Listed below are 13 point defects in crystals that contain aluminium with their maximum gap near the Fermi level and defect formation energy, as computed with LDA in VASP.

```
crystal,crystal structure,defect,max. gap near the Fermi level (eV),defect formation energy (eV)
Al2GaInO6,Cm,"In-on-Al antisite (site 2 of 2), cell of 30 atoms",2.64,4.3
AlGa4As5,Cm,"As vacancy (site 5 of 5), cell of 29 atoms",0.44,3.5
AlGaInAs3,Pmm2,"Ga-on-In antisite (site 2 of 2), cell of 24 atoms",0.41,-0.1
Al4C3,R-3m,"C vacancy (5-fold site), cell of 27 atoms",1.11,2.8
Al5GaN6,Cm,"Ga-on-Al antisite (site 1 of 5), cell of 36 atoms",3.81,1.9
GaAlAs2,P-4m2,"Ga-on-As antisite, cell of 32 atoms",0.41,2.6
ScAlN2,P3m1,"Sc interstitial, cell of 37 atoms",1.72,5.1
ZnAl2O4,spinel,"Li interstitial, cell of 29 atoms",4.19,2.8
AlInO3,R3c,"O vacancy, cell of 39 atoms",1.73,5.4
AlAs,wurtzite,"Al interstitial, cell of 49 atoms",0.92,3.7
ScAlO3,R-3,"O vacancy, cell of 39 atoms",2.84,7.4
TaAlSi2O8,I-4m2,"O interstitial, cell of 25 atoms",3.17,1.8
Al2InN3,Cm,"N vacancy (site 1 of 6), cell of 35 atoms",2.41,3.5
```

Of the crystals listed, the O vacancy in ScAlO3 has the highest defect formation energy (7.4 eV) and the Ga-on-In antisite in AlGaInAs3 the lowest (-0.1 eV). No clear relation between the maximum gap near the Fermi level and the defect formation energy is apparent in the table. Averaged over the 5 crystals that contain gallium, the defect formation energy is 2.4 eV. Over the other crystals it is 4.1 eV.